## Calculated maximum zone-centre phonon frequency without LO shift, effective electron mass, Debye temperature and mean nearest-neighbour distance of crystals with the half-Heusler structure

Here we turn to 7 crystals with the half-Heusler structure, whose maximum zone-centre phonon frequency without LO shift, effective electron mass, Debye temperature and mean nearest-neighbour distance were calculated with PBEsol. All calculations were made in ABINIT, and the table below sets out the results.

| crystal | max. phonon at Γ, no LO shift (cm⁻¹) | electron mass (mₑ) | elastic Debye temperature (K) | mean nearest-neighbour distance (Å) |
|---|---|---|---|---|
| TiCoAs | 292.5 | 2.8 | 506.96 | 2.40 |
| HfNiSi | 308.7 | 0.6 | 419.05 | 2.48 |
| ZrCoAs | 258.5 | 2.3 | 444.60 | 2.50 |
| HfNiGe | 249.3 | 0.6 | 381.80 | 2.51 |
| TiCoBi | 239.8 | 2.1 | 312.45 | 2.58 |
| HfPtGe | 185.3 | 1.0 | 283.34 | 2.64 |
| ZrPtGe | 213.1 | 1.1 | 312.82 | 2.66 |

On the whole, the mean nearest-neighbour distance is smaller where the maximum zone-centre phonon frequency without LO shift is higher. This is a tendency, not a strict law. Compare HfNiSi with TiCoAs. The maximum zone-centre phonon frequency without LO shift is 308.7 cm⁻¹ for HfNiSi and 292.5 cm⁻¹ for TiCoAs, so that of HfNiSi is higher. Even so, the mean nearest-neighbour distance of HfNiSi, 2.48 Å, is larger than that of TiCoAs, 2.40 Å. The 3 crystals that contain germanium have a mean maximum zone-centre phonon frequency without LO shift of 215.9 cm⁻¹, the others one of 274.9 cm⁻¹.